## Crystals of two elements: longitudinal speed of sound and density of states near the Fermi level

Here are 13 crystals of two elements. For each one the table gives the longitudinal speed of sound and density of states near the Fermi level. These are calculated values, from PBEsol runs in GPAW.

| crystal | structure | longitudinal speed of sound (km/s) | DOS within 0.2 eV of the Fermi level (states/eV per atom) |
|---|---|---|---|
| GePb | wurtzite | 3.1 | 0.153 |
| ScAl3 | Cu3Au type | 7.8 | 0.330 |
| PdSi | CsCl type | 5.2 | 0.342 |
| SiGe | I-4m2 | 6.3 | 0.364 |
| InNi | CsCl type | 4.6 | 0.452 |
| Al3Sn | Cmmm | 4.3 | 0.458 |
| FeF2 | P4_2/mnm | 5.9 | 0.482 |
| NaTl3 | Cu3Au type | 2.0 | 0.511 |
| TaGe | rock salt | 4.6 | 0.598 |
| BaHg | CsCl type | 2.5 | 0.681 |
| VFe | CsCl type | 6.4 | 1.323 |
| TiCo3 | Cu3Au type | 7.0 | 1.327 |
| CoPd3 | Cu3Au type | 5.2 | 1.557 |

The highest longitudinal speed of sound belongs to ScAl3, with 7.8 km/s. The lowest longitudinal speed of sound belongs to NaTl3, with 2.0 km/s. Sorting by density of states near the Fermi level does not sort by longitudinal speed of sound. In this set they seem unrelated.